### Density of states near the Fermi level and defect formation energy for a set of point defects in crystals that contain zirconium

Here you will find 9 point defects in crystals that contain zirconium, each with its density of states near the Fermi level and defect formation energy. None of these values are measured. They come from r2SCAN+D3(BJ) calculations run in GPAW.

```
crystal      crystal structure                                               defect  DOS within 0.4 eV of the Fermi level (states/eV per atom)  defect formation energy (eV)
ZrPtSe2S2                 P3m1                  Se-on-Pt antisite, cell of 24 atoms                                                       0.12                         2.159
ZrTeSe                    P3m1                     H interstitial, cell of 28 atoms                                                       0.15                         0.730
ZrHfTe2Se2               P-3m1                  Zr-on-Hf antisite, cell of 24 atoms                                                       0.22                        -0.196
ZrPtTeSe3                 P3m1           Se vacancy (site 2 of 3), cell of 23 atoms                                                       0.25                         1.796
ZrTaSnSe6                 P3m1                    Se interstitial, cell of 37 atoms                                                       0.26                         2.046
Zr2Pt3Se7S3               P3m1           Pt vacancy (site 1 of 3), cell of 44 atoms                                                       0.31                         4.424
ZrHfTe2S2                   Pm                         Zr vacancy, cell of 23 atoms                                                       0.32                         5.696
ZrHfTeSe3                 P3m1           Se vacancy (site 3 of 3), cell of 23 atoms                                                       0.38                         4.145
ZrTaS4                    P2/m  S vacancy (next to 1 Ta and 2 Zr), cell of 23 atoms                                                       0.42                         3.669
```

As a rule, the density of states near the Fermi level is higher where the defect formation energy is higher. This is a tendency, not a strict law. The Se-on-Pt antisite in ZrPtSe2S2 and the Zr-on-Hf antisite in ZrHfTe2Se2 go against this tendency. The Se-on-Pt antisite in ZrPtSe2S2 has the higher defect formation energy of the two (2.159 eV against -0.196 eV), yet its density of states near the Fermi level (0.12 states/eV per atom) is lower than that of the Zr-on-Hf antisite in ZrHfTe2Se2 (0.22 states/eV per atom). The Pt vacancy in Zr2Pt3Se7S3 and the S vacancy in ZrTaS4 also go against the tendency. The defect formation energy of the Pt vacancy in Zr2Pt3Se7S3 is 4.424 eV and that of the S vacancy in ZrTaS4 is 3.669 eV, while their densities of states near the Fermi level are 0.31 states/eV per atom and 0.42 states/eV per atom, so the density of states near the Fermi level of the Pt vacancy in Zr2Pt3Se7S3 is lower. The highest density of states near the Fermi level here is that of the S vacancy in ZrTaS4, 0.42 states/eV per atom, and the lowest is that of the Se-on-Pt antisite in ZrPtSe2S2, 0.12 states/eV per atom. Only neutral defects are included, and the energies assume atoms are exchanged with the pure elements.